Calculations with HSE06 in the unnamed plane-wave code gave the mean nearest-neighbour distance, band gap and surface energy of the 15 films that contain selenium in this table.

\begin{tabular}{lrrrrr}
\hline
crystal & crystal structure & film & mean nearest-neighbour distance (Å) & band gap (eV) & surface energy (J/m²) \\
\hline
Mg2CdSeS2(100) & Cmc2\_1 & 6.2 Å & 2.420 & 3.658 & 0.566 \\
ZnAl4As4Se(11-20) & R3m & 4.0 Å & 2.378 & 2.722 & 0.578 \\
Ag2SeO4(001) & Fddd & 9.4 Å & 1.855 & 2.658 & 0.288 \\
Zn3Hg2Se5(100) & Imm2 & 4.1 Å & 2.429 & 2.641 & 0.194 \\
Zn4CdTeSe4(100) & Imm2 & 8.2 Å & 2.461 & 2.429 & 0.290 \\
Cd2SeS(110) & I-42d & 8.4 Å & 2.521 & 2.414 & 0.346 \\
SrAgBiSe3(010) & P2\_1/m & 8.4 Å & 2.717 & 2.018 & 0.397 \\
InCdAgSe3(010) & Cm & 6.4 Å & 2.567 & 1.964 & 0.322 \\
Cd3Hg2SeS4(100) & I-4m2 & 6.3 Å & 2.508 & 1.830 & 0.336 \\
HfCu2Se3(110) & C2/m & 11.2 Å & 2.413 & 1.728 & 0.469 \\
Pb7Se2S5(110) & C2/m & 8.2 Å & 2.734 & 1.718 & 0.313 \\
ScInSe2(11-20) & R3m & 5.7 Å & 2.638 & 1.638 & 0.507 \\
ZnHgSe2(100) & Pna2\_1 & 14.3 Å & 2.482 & 1.517 & 0.214 \\
Pb5Te3Se2(11-20) & R-3m & 8.9 Å & 2.954 & 1.482 & 0.233 \\
In2CuAgTe2Se2(100) & C2 & 15.2 Å & 2.563 & 1.399 & 0.526 \\
\hline
\end{tabular}

Of these, Pb5Te3Se2(11-20) has the largest mean nearest-neighbour distance (2.954 Å) and Ag2SeO4(001) the smallest mean nearest-neighbour distance (1.855 Å). As a tendency, the mean nearest-neighbour distance is smaller where the band gap is larger.

SrAgBiSe3(010) breaks this tendency: its band gap is larger than that of ZnHgSe2(100) (2.018 eV against 1.517 eV), yet its mean nearest-neighbour distance is larger (2.717 Å against 2.482 Å). Compare Ag2SeO4(001) (band gap 2.658 eV, mean nearest-neighbour distance 1.855 Å) with Zn3Hg2Se5(100) (band gap 2.641 eV, mean nearest-neighbour distance 2.429 Å): close in band gap, clearly apart in mean nearest-neighbour distance.